Densities of states near the Fermi level for a set of crystals that contain titanium

For 11 crystals that contain titanium, the table gives the densities of states near the Fermi level as calculated with PBE. The calculations were run in GPAW. The mean atomic mass is given by the formula alone, so it is not a calculated result.

| crystal | mean atomic mass (u) | DOS within 0.2 eV of the Fermi level (states/eV per atom) |
|---|---|---|
| Hf2Ti2CN (Pm) | 79.8 | 0.558 |
| HfTiMoN3 (P3m1) | 60.7 | 0.532 |
| Ba2TiWO6 (P4/mmm) | 60.2 | 0.281 |
| TiNbAl2Cu4 (P4/mmm) | 56.1 | 0.505 |
| TiCu (CsCl type) | 55.7 | 1.923 |
| Ti3WSi4 (Pmm2) | 55.0 | 0.501 |
| Ba2TiMoO6 (Fm-3m) | 51.4 | 0.356 |
| ZrTiN (Pmn2_1) | 51.0 | 0.510 |
| TiNb3N4 (P-6m2) | 47.8 | 0.353 |
| TiAl (P4/mmm) | 37.4 | 0.916 |
| KTiO3 (P4mm) | 27.0 | 0.535 |

In this table, the mean atomic mass and the density of states near the Fermi level are not related in any clear way. The density of states near the Fermi level ranges from 0.281 states/eV per atom for Ba2TiWO6 to 1.923 states/eV per atom for TiCu.

These results don't settle whether the crystals can be made. Some of them exist only on paper.